We start from a table of 9 films that contain iodine. For each one it gives the mean nearest-neighbour distance and ionisation energy, as calculated with PBEsol in GPAW.

```
crystal        crystal structure                     film  mean nearest-neighbour distance (Å)  ionisation energy (eV)
Cs2RbI3(110)              I4/mmm                   11.3 Å                                 3.69                    5.50
CsI(001)               rock salt                   15.3 Å                                 3.79                    5.48
Na3Ag2I5(110)                  –  11 Å, Ag at the surface                                 2.98                    6.26
Sr2ICl3(010)                   –   13 Å, I at the surface                                 2.91                    6.67
Cs2SnI6(111)               Fm-3m                   13.3 Å                                 3.11                    5.62
CsI3(010)                   Pnma                    6.8 Å                                 3.14                    5.75
In2IBr(010)                 Amm2                    4.6 Å                                 3.01                    5.26
BaI2(001)                   Pnma                   21.1 Å                                 3.45                    5.57
Cs3I2Br(100)                Cmmm                   15.7 Å                                 3.76                    4.81
```

In this set, no crystal has an ionisation energy above that of Sr2ICl3(010) (6.67 eV), and none has one below that of Cs3I2Br(100) (4.81 eV). On the whole, the ionisation energy decreases as the mean nearest-neighbour distance increases. Not every pair follows this. Although BaI2(001) has a larger mean nearest-neighbour distance than In2IBr(010) (3.45 Å against 3.01 Å), its ionisation energy is higher (5.57 eV against 5.26 eV).